Each row holds one of 7 point defects in crystals that contain tin, together with its distance to the site's neighbours and change in volume per atom. The values come from GFN1-xTB calculations run in tblite 0.8.0.

```
crystal    crystal structure                      defect  mean distance to neighbours (Å)  change in volume (%)
Si3SnC4                 P3m1  Ge-doped, cell of 32 atoms                             2.00                 0.556
Si5Sn2                   R3m  Sb-doped, cell of 42 atoms                             2.60                −1.654
Si5GeSn4                 R3m                       20% P                             2.50                −0.608
Si7Ge3Sn2               P3m1                     4.76% P                             2.47                −0.632
SiGeSn                 P-3m1   B-doped, cell of 24 atoms                             2.20                −3.512
Ge6SnC                  P3m1  In-doped, cell of 32 atoms                             2.41                −1.470
Ge11Sn                  P3m1   B-doped, cell of 48 atoms                             2.26                −2.089
```

Sorting the entries by change in volume per atom does not put them in any recognisable order of distance to the site's neighbours. Of all entries, Ge-doped Si3SnC4 has the largest change in volume per atom (0.556 %) and B-doped SiGeSn the smallest (−3.512 %).